The table below lists the mean nearest-neighbour distance and surface energy of 17 films with (110) faces, all calculated with PBEsol in VASP.

```
crystal       crystal structure    film  mean nearest-neighbour distance (Å)  surface energy (J/m²)
CsI(110)              rock salt  10.8 Å                               3.7201                   0.15
HgCdTe2(110)             Pmc2_1   8.0 Å                               2.7511                   0.18
BaWO4(110)             I4_1/amd   5.7 Å                               1.9233                   0.38
NiRuGe2(110)             P4/mmm   6.4 Å                               2.5042                   1.01
CeHfN2(110)              P4/mmm   4.8 Å                               2.2296                   1.10
ScNi2Sb(110)            Heusler   4.4 Å                               2.5268                   1.25
ScZn(110)             CsCl type  11.7 Å                               2.8259                   1.46
YAl2N3(110)              Cmc2_1  10.0 Å                               1.9224                   1.76
Ti2AlCu(110)               Pmmm   9.2 Å                               2.6148                   1.91
FeNiPt2(110)               Pmmm   8.6 Å                               2.5820                   2.02
Al2CoNi(110)             P4/mmm   8.0 Å                               2.4170                   2.06
VRuSi(110)         half-Heusler  10.0 Å                               2.3865                   2.06
ZrSi2(110)                 Cmcm   3.6 Å                               2.4549                   2.12
ZrPtSi(110)        half-Heusler   8.6 Å                               2.5286                   2.18
AlFeCo2(110)            Heusler   8.0 Å                               2.3767                   2.60
Nb2PtRu(110)             P4/mmm   8.1 Å                               2.6567                   2.64
NiW(110)                 P4/mmm  11.3 Å                               2.5527                   3.06
```

In this set, no crystal exceeds CsI(110) in mean nearest-neighbour distance (3.7201 Å), and none falls below YAl2N3(110) (1.9224 Å). The mean nearest-neighbour distance does not follow the surface energy in any recognisable way across this set.